This file covers 8 crystals of space group P4_2/mnm. Their band gap, density and volume per atom are results of calculations with optB88-vdW in SIESTA 5.4.2, not measured values.

| crystal | band gap (eV) | density (g/cm³) | volume per atom (Å³) |
|---|---|---|---|
| SiO2 | 4.9 | 4.10 | 8.111 |
| GeO2 | 0.6 | 5.83 | 9.938 |
| TiO2 | 1.8 | 4.17 | 10.608 |
| ZrO2 | 3.4 | 5.22 | 13.055 |
| CdO | 0.0 | 6.10 | 17.479 |
| ZnSe | 1.3 | 4.75 | 25.240 |
| MgSe | 2.6 | 3.05 | 28.136 |
| CdSe | 0.6 | 5.09 | 31.194 |

Of the crystals listed, CdO has the highest density (6.10 g/cm³) and MgSe the lowest (3.05 g/cm³). The density and the band gap broadly move in opposite directions: where the density is higher, the band gap is usually smaller. ZrO2 and TiO2 run against the tendency: with a density of 5.22 g/cm³ against 4.17 g/cm³, ZrO2 has the higher density, whereas its band gap, 3.4 eV against 1.8 eV, is larger. A similar density does not imply a similar band gap: SiO2 (4.10 g/cm³, 4.9 eV) and TiO2 (4.17 g/cm³, 1.8 eV) are an example.